Below are 11 crystals that contain nickel. The density and mean nearest-neighbour distance shown for them are r2SCAN+rVV10 results from the unnamed code.

```
crystal	structure	density (g/cm³)	mean nearest-neighbour distance (Å)
InNi	CsCl type	9.664	2.69
MgGa3Ni4	R-3m	8.011	2.44
HfNi3	R-3m	11.828	2.50
Al3NiPt	P3m1	7.566	2.47
NiCu2Sb	Heusler	9.331	2.61
Hf3CoNiSi3	Cmc2_1	10.274	2.43
CoNiPdWSi8	R3m	6.197	2.35
NiRuSiGe	Pm	8.169	2.35
Ni2SiGe	P2_1/m	7.245	2.29
CoNi2O4	spinel	5.958	1.91
BaNiF6	R-3m	4.881	1.90
```

In the table, HfNi3 has the highest density. That value is 11.828 g/cm³. At the other end sits BaNiF6, with 4.881 g/cm³. The density and the mean nearest-neighbour distance tend to move together. A higher density usually comes with a larger mean nearest-neighbour distance. There can be exceptions. Not every pair follows this. For HfNi3, the density is 11.828 g/cm³, above the 9.664 g/cm³ of InNi. But the mean nearest-neighbour distance of HfNi3 is 2.50 Å, which is smaller than the 2.69 Å of InNi.